Calculated elastic constant C13, Poisson's ratio, mean nearest-neighbour distance and longitudinal speed of sound of crystals that contain tellurium

Calculations with Stillinger-Weber in LAMMPS provided the elastic constant C13, Poisson's ratio, mean nearest-neighbour distance and longitudinal speed of sound of 6 crystals that contain tellurium, which are listed in the table below.

\begin{tabular}{lrrrrr}
\hline
crystal & structure & C13 (GPa) & Poisson's ratio & mean nearest-neighbour distance (Å) & longitudinal speed of sound (km/s) \\
\hline
Hg6Te3SeS2 & P31m & 37 & 0.35 & 2.62 & 3.0 \\
Zn2HgTeSe2 & P3m1 & 40 & 0.33 & 2.51 & 3.8 \\
Zn3Te2S & I-4m2 & 58 & 0.33 & 2.52 & 4.7 \\
Zn2CdTe3 & P3m1 & 32 & 0.32 & 2.66 & 3.7 \\
ZnCdTe2 & I-42d & 38 & 0.31 & 2.69 & 3.6 \\
ZnCd2Te3 & P3m1 & 30 & 0.31 & 2.72 & 3.6 \\
\hline
\end{tabular}

With 58 GPa, the elastic constant C13 of Zn3Te2S is the highest in the table. That of ZnCd2Te3, 30 GPa, is the lowest. For most pairs of crystals, the one with the higher elastic constant C13 has the smaller mean nearest-neighbour distance. Zn3Te2S and Zn2HgTeSe2 run against this tendency. Zn3Te2S has the higher elastic constant C13 of the two (58 GPa and 40 GPa), while its mean nearest-neighbour distance is larger (2.52 Å and 2.51 Å).